A table of density, minimum direct gap and mean nearest-neighbour distance for crystals that contain cadmium

Using VASP with PBE, the density, minimum direct gap and mean nearest-neighbour distance were calculated for 16 crystals that contain cadmium. The table below shows what came out. The mean atomic mass is not a result of the calculations. It follows directly from the chemical formula.

```
crystal	structure	density (g/cm³)	minimum direct gap (eV)	mean nearest-neighbour distance (Å)	mean atomic mass (u)
Cd4CF4	I4/mmm	7.000	1.61	2.31	60
LuAlCdC2	P-4m2	6.910	1.19	2.33	68
CaLa4CdSe8	I-4	5.970	1.29	2.95	96
Cd5HgTe6	P3m1	5.799	0.21	2.87	127
Cd2HgSeS2	P3m1	5.694	0.15	2.61	95
ZnCd2Te3	P6_3mc	5.479	0.59	2.77	112
In2CdSe4	I-42m	5.179	0.75	2.65	94
ZnCd2Se2S	I-4m2	5.031	0.76	2.54	80
MgCdSn2O4	Imm2	4.985	1.36	2.11	55
Mg2Cd3Te4Se	R3m	4.747	0.61	2.77	98
MgZn2CdSe4	P-42m	4.678	1.23	2.53	73
Mg2Cd3TeSe4	Cm	4.606	1.04	2.65	83
MgCdTe2	I-42d	4.606	1.45	2.83	98
Mg5Cd5Se8S2	Cm	4.162	1.24	2.58	69
LiCdAsO4	I-4	4.061	3.00	1.84	37
Zn6BeCdS8	P-42m	3.992	2.08	2.30	48
```

Comparing any two crystals in the table, the one with the higher mean atomic mass will usually have the larger mean nearest-neighbour distance too. This is a general pattern rather than a rule without exceptions. One exception is given by ZnCd2Te3 and CaLa4CdSe8, with values of mean atomic mass of 112 u and 96 u and values of mean nearest-neighbour distance of 2.77 Å and 2.95 Å. Here the crystal with the higher mean atomic mass, ZnCd2Te3, has the smaller mean nearest-neighbour distance. Among these crystals, the mean nearest-neighbour distance is largest for CaLa4CdSe8, where it reaches 2.95 Å. It is smallest for LiCdAsO4, at 1.84 Å.

We should add that whether every one of these crystals can be made is not something these calculations reveal. Some of them are only on paper.